I calculated the effective electron mass, mean nearest-neighbour distance and band gap of 7 crystals that contain gallium with PBE+D3(BJ). The program used was CP2K. The results are collected in the table.

```
crystal         electron mass (mₑ)  mean nearest-neighbour distance (Å)  band gap (eV)
Al4GaInN6 (Cm)               0.263                               1.9120          2.423
GaTeCl (Pnnm)                0.259                               2.3607          2.113
Ga2S3 (Cc)                   0.231                               2.2618          1.684
Ga2O3 (Ia-3)                 0.221                               1.9642          2.234
GaInSe2 (Pm)                 0.081                               2.5150          0.398
GaInP2 (R3m)                 0.075                               2.4127          0.622
Ga2AsP (Cm)                  0.063                               2.3898          0.986
```

Among these crystals, the band gap is largest for Al4GaInN6, with 2.423 eV. It is smallest for GaInSe2, with 0.398 eV. The mean nearest-neighbour distance and the band gap seem to move in opposite directions. There may be exceptions to this. Comparing GaTeCl and Ga2S3 shows an exception. The mean nearest-neighbour distance is larger for GaTeCl (2.3607 Å) than for Ga2S3 (2.2618 Å). The band gap, however, is larger for GaTeCl (2.113 eV) than for Ga2S3 (1.684 eV).